Table of maximum zone-centre phonon frequency without LO shift and volume per atom for crystals of space group I-4m2

Calculations with PET-OMat-S in UPET gave the maximum zone-centre phonon frequency without LO shift and volume per atom of 9 crystals of space group I-4m2 shown in the table.

| crystal | max. phonon at Γ, no LO shift (cm⁻¹) | volume per atom (Å³) |
|---|---|---|
| VWCN | 605.8 | 9.71 |
| TiVO4 | 594.3 | 11.61 |
| Mg2BiSbN4 | 436.4 | 12.74 |
| NbRuGe2 | 274.0 | 15.85 |
| GaGeBiSe4 | 169.7 | 25.37 |
| Ga2TlAs3 | 236.7 | 26.38 |
| Sr2MnReSb4 | 212.7 | 26.88 |
| GaIn2SbAs2 | 217.7 | 29.79 |
| Pb5Te2S3 | 208.9 | 40.99 |

In most cases, the higher the maximum zone-centre phonon frequency without LO shift, the smaller the volume per atom. GaIn2SbAs2 and GaGeBiSe4 do not follow this tendency. The maximum zone-centre phonon frequency without LO shift of GaIn2SbAs2 is higher (217.7 cm⁻¹ vs. 169.7 cm⁻¹), yet its volume per atom is larger than that of GaGeBiSe4 (29.79 Å³ vs. 25.37 Å³).

Calculations like these do not establish that every listed crystal can be made. Some are known only on paper.